The maximum atomic spin moment, work function and mean nearest-neighbour distance of 10 films with (100) faces fill the table below. None of these numbers is measured. GPAW computes them all with PBE.

| crystal | crystal structure | film | max. spin moment of an atom (μB) | work function (eV) | mean nearest-neighbour distance (Å) |
|---|---|---|---|---|---|
| FeCoN(100) | Pmn2_1 | 5.6 Å | 2.33 | 4.60 | 1.841 |
| CrFeBP(100) | Pmn2_1 | 3.4 Å | 1.89 | 4.76 | 2.056 |
| Fe2As(100) | P4/nmm | 3.7 Å | 2.39 | 4.46 | 2.405 |
| FeCl2(100) | rutile | 8.9 Å | 3.44 | 5.74 | 2.416 |
| MnFe6(100) | C2/m | 4.4 Å | 2.69 | 4.20 | 2.420 |
| AlCo(100) | – | 8 Å, Al at the surface | 1.12 | 4.34 | 2.435 |
| Mn2GaSi(100) | Pmn2_1 | 7.7 Å | 2.84 | 4.51 | 2.437 |
| LaMnFeGe2(100) | I-4m2 | 4.1 Å | 3.21 | 3.73 | 2.501 |
| SrFe2As2(100) | I4/mmm | 7.9 Å | 1.99 | 3.83 | 2.518 |
| MnGeSn(100) | P4/nmm | 6.5 Å | 2.69 | 4.40 | 2.574 |

Between FeCoN(100), at 1.841 Å, and MnGeSn(100), at 2.574 Å, lie the mean nearest-neighbour distances of all the other crystals. The table shows an opposing tendency: a larger mean nearest-neighbour distance usually goes with a smaller work function. The trend does not hold for FeCl2(100) and FeCoN(100). The mean nearest-neighbour distance of FeCl2(100) (2.416 Å) exceeds that of FeCoN(100) (1.841 Å), while the work function of FeCl2(100) (5.74 eV) is larger than the 4.60 eV of FeCoN(100). With a mean nearest-neighbour distance of 2.416 Å against 2.435 Å, FeCl2(100) and AlCo(100) look alike, yet their work functions differ clearly: 5.74 eV for FeCl2(100), 4.34 eV for AlCo(100).